Listed below are the longitudinal speed of sound and estimated Vickers hardness of 17 crystals that contain indium, as calculated with PET-OMat-S in UPET.

```
crystal       structure  longitudinal speed of sound (km/s)  estimated Vickers hardness (GPa)
GaIn3Sb4            R3m                                 3.4                               2.7
Ga3InSb4          I-42m                                 3.7                               3.6
Ga2InBSb4          Pmm2                                 3.9                               4.1
In4SbAsP2            C2                                 4.0                               3.7
AlIn2As2N          Imm2                                 4.1                               2.0
GaInSbP             R3m                                 4.2                               4.4
AlGa3In4As8       I-4m2                                 4.3                               4.5
Al2In2SbAs3        Fmm2                                 4.4                               4.3
Ga2In3As2P3         R3m                                 4.6                               4.9
GaIn2AsN2          P3m1                                 4.7                               5.2
Al3Ga3In2As8         C2                                 4.7                               5.1
Ga5InAs3P3         P31m                                 4.9                               5.7
Al2Ga3InAs5P         Cm                                 5.0                               5.6
Ga3InP4            P3m1                                 5.5                               6.3
Al3Ga2InP6         P3m1                                 6.3                               6.5
InAlN2             P3m1                                 6.8                              11.1
InSiCN             P3m1                                 7.4                              16.1
```

The highest longitudinal speed of sound in the table belongs to InSiCN, at 7.4 km/s, and the lowest to GaIn3Sb4, at 3.4 km/s. Across the table, a higher longitudinal speed of sound is mostly found in crystals whose estimated Vickers hardness is higher.

One exception is Ga3InSb4: its estimated Vickers hardness is higher than that of AlIn2As2N (3.6 GPa against 2.0 GPa), yet its longitudinal speed of sound is lower, at 3.7 km/s against 4.1 km/s. For the crystals that contain antimony, 6 in number, the mean longitudinal speed of sound is 3.9 km/s. The rest come to 5.3 km/s.